### Results for crystals with the rock-salt structure: volume per atom and density

This table lists the volume per atom and density of 9 crystals with the rock-salt structure, as calculated with PBE in VASP 6.6.1. The mean atomic mass is not a calculated result but follows from the formula.

| crystal | mean atomic mass (u) | volume per atom (Å³) | density (g/cm³) |
|---|---|---|---|
| TiSi | 37.98 | 16.51 | 3.82 |
| BaCu | 100.44 | 36.64 | 4.55 |
| TaSi | 104.52 | 17.08 | 10.16 |
| TlH | 102.69 | 19.06 | 8.95 |
| SiCl | 31.77 | 23.42 | 2.25 |
| PtBr | 137.49 | 20.43 | 11.18 |
| AuW | 190.41 | 19.27 | 16.41 |
| PtSe | 137.03 | 18.37 | 12.39 |
| LiCl | 21.20 | 17.02 | 2.07 |

Across the table, knowing the volume per atom of a crystal says little about its mean atomic mass. For TlH, volume per atom is 19.06 Å³ and mean atomic mass is 102.69 u. For AuW, volume per atom is nearly the same at 19.27 Å³, while mean atomic mass is clearly different at 190.41 u.